The table below gives the mean nearest-neighbour distance, maximum zone-centre phonon frequency without LO shift and formation energy of 14 crystals of space group P-6, calculated with PET-OMat-S in UPET.

```
crystal,mean nearest-neighbour distance (Å),"max. phonon at Γ, no LO shift (cm⁻¹)",formation energy (eV/atom)
Ba3Sr3V2N6,2.2043,743.75,-0.89
Hf3Si3N8,1.8366,938.21,-1.20
ZrTa2N3,2.1095,675.54,-1.35
HfNbN2,2.1445,661.21,-1.36
Ca2Hg2SeC,2.8143,302.03,-0.10
Ti3Si3N8,1.7990,930.66,-1.17
Ca2CuS3,2.3880,328.55,-1.10
Ca2Hg2CS,2.7856,327.47,-0.12
Zr3Si3N8,1.8436,922.90,-1.14
Ge3Sn3N8,1.9151,810.50,0.12
TaAlN2,2.0272,681.57,-0.80
Hf6FeTeS,2.6638,237.48,-0.50
Ta2RuN3,2.0574,717.15,-0.41
Co6SiGe2,2.3787,373.80,-0.19
```

In the table, Ca2Hg2SeC has the largest mean nearest-neighbour distance and Ti3Si3N8 the smallest mean nearest-neighbour distance, with values of 2.8143 Å and 1.7990 Å respectively. The maximum zone-centre phonon frequency without LO shift and the mean nearest-neighbour distance tend to move in opposite directions: crystals with a higher maximum zone-centre phonon frequency without LO shift mostly show a smaller mean nearest-neighbour distance. An exception can be seen in Ba3Sr3V2N6, whose maximum zone-centre phonon frequency without LO shift (743.75 cm⁻¹) is higher than that of ZrTa2N3 (675.54 cm⁻¹), while its mean nearest-neighbour distance (2.2043 Å) is larger than that of ZrTa2N3 (2.1095 Å). Down the group, the mean nearest-neighbour distance does not change monotonically, as the series Ti3Si3N8 1.7990 Å, Zr3Si3N8 1.8436 Å, Hf3Si3N8 1.8366 Å shows.